The values of density and mean nearest-neighbour distance in the table come from PBEsol calculations in GPAW 26.7.0 on 8 crystals of space group Amm2.

| crystal | density (g/cm³) | mean nearest-neighbour distance (Å) |
|---|---|---|
| GeSn | 7.029 | 2.722 |
| Ba3PbO4 | 6.990 | 2.513 |
| Cu4Hg2GeSnSe8 | 6.503 | 2.441 |
| BaSrZr2O6 | 5.835 | 2.207 |
| Ti4V4CN7 | 5.819 | 2.052 |
| HfTi3Si8 | 5.217 | 2.501 |
| Si3Ge4Sn | 4.443 | 2.430 |
| Si4Ge3C | 3.892 | 2.165 |

Crystals with a larger mean nearest-neighbour distance mostly have a higher density as well. An exception is HfTi3Si8, whose mean nearest-neighbour distance of 2.501 Å is larger than that of BaSrZr2O6 (2.207 Å), while its density, 5.217 g/cm³, is lower than that of BaSrZr2O6, 5.835 g/cm³. The table places GeSn at the top in mean nearest-neighbour distance, with 2.722 Å, and Ti4V4CN7 at the bottom, with 2.052 Å.